## Density of states near the Fermi level, maximum atomic spin moment and defect formation energy across iron vacancies

Each of the 8 iron vacancies below appears with its density of states near the Fermi level, maximum atomic spin moment and defect formation energy. The values come from calculations with PBEsol in VASP 6.6.1.

| crystal | crystal structure | defect | DOS within 0.4 eV of the Fermi level (states/eV per atom) | max. spin moment of an atom (μB) | defect formation energy (eV) |
|---|---|---|---|---|---|
| MnFe | CsCl type | Fe vacancy, cell of 31 atoms | 1.4 | 1.642 | 2.224 |
| GaFe6Bi | P-6m2 | Fe vacancy (site 1 of 2), cell of 23 atoms | 0.8 | 2.312 | 0.706 |
| Fe4SbAs | P4mm | Fe vacancy (next to 4 As, 4 Fe and 1 Sb), cell of 23 atoms | 1.0 | 2.432 | -0.078 |
| FeCo6Pt | P4/mmm | Fe vacancy, cell of 31 atoms | 1.2 | 2.489 | 2.163 |
| Fe3Ag | Cu3Au type | Fe vacancy, cell of 31 atoms | 1.0 | 2.647 | 1.304 |
| Ga5Fe3Co8 | R-3m | Fe vacancy (site 1 of 2), cell of 47 atoms | 0.6 | 2.700 | 2.100 |
| Fe6CoPt | R-3m | Fe vacancy (next to 3 Co, 10 Fe and 1 Pt), cell of 31 atoms | 0.8 | 2.739 | 2.221 |
| Cr2FeO4 | spinel | Fe vacancy, cell of 27 atoms | 0.4 | 3.557 | -0.027 |

The table shows a tendency for the maximum atomic spin moment to decrease as the density of states near the Fermi level increases. Compare the Fe vacancy in FeCo6Pt with the Fe vacancy in GaFe6Bi: the density of states near the Fermi level of the Fe vacancy in FeCo6Pt, 1.2 states/eV per atom, exceeds that of the Fe vacancy in GaFe6Bi, 0.8 states/eV per atom, yet the maximum atomic spin moment of the Fe vacancy in FeCo6Pt, 2.489 μB, is larger than the 2.312 μB of the Fe vacancy in GaFe6Bi. The Fe vacancy in MnFe has the highest density of states near the Fermi level in the table, 1.4 states/eV per atom, and the Fe vacancy in Cr2FeO4 the lowest, 0.4 states/eV per atom.

These energies describe neutral defects, for atoms exchanged with the pure elements.